The table below gives the Poisson's ratio, elastic constant C11 and formation energy for 7 crystals of space group R-3m that contain silicon. All values were obtained from PET-OMat-S calculations carried out in UPET 0.3.1.

\begin{tabular}{lrrr}
\hline
crystal & Poisson's ratio & C11 (GPa) & formation energy (eV/atom) \\
\hline
CoPt3Si8 & 0.4236 & 186.09 & -0.432 \\
CoRuSi4 & 0.3713 & 202.59 & -0.352 \\
FeNiSi4 & 0.3629 & 209.80 & -0.350 \\
Ta2Nb2WSi5 & 0.3562 & 217.78 & 0.006 \\
CoIrSi4 & 0.3733 & 223.75 & -0.452 \\
ZnFe6Si & 0.2710 & 240.76 & -0.117 \\
SiGe5N8 & 0.1751 & 487.67 & -0.164 \\
\hline
\end{tabular}

The highest formation energy in the table belongs to Ta2Nb2WSi5 (0.006 eV/atom) and the lowest formation energy to CoIrSi4 (−0.452 eV/atom). For the majority of entries, a crystal whose Poisson's ratio is higher than that of another has a lower formation energy. Comparing Ta2Nb2WSi5 and SiGe5N8 shows a deviation from this behaviour, since Ta2Nb2WSi5 combines a higher Poisson's ratio (0.3562 against 0.1751) with a formation energy that is higher (0.006 eV/atom against −0.164 eV/atom). Averaged over the 3 crystals that contain cobalt, the formation energy is −0.412 eV/atom, against −0.156 eV/atom for the others.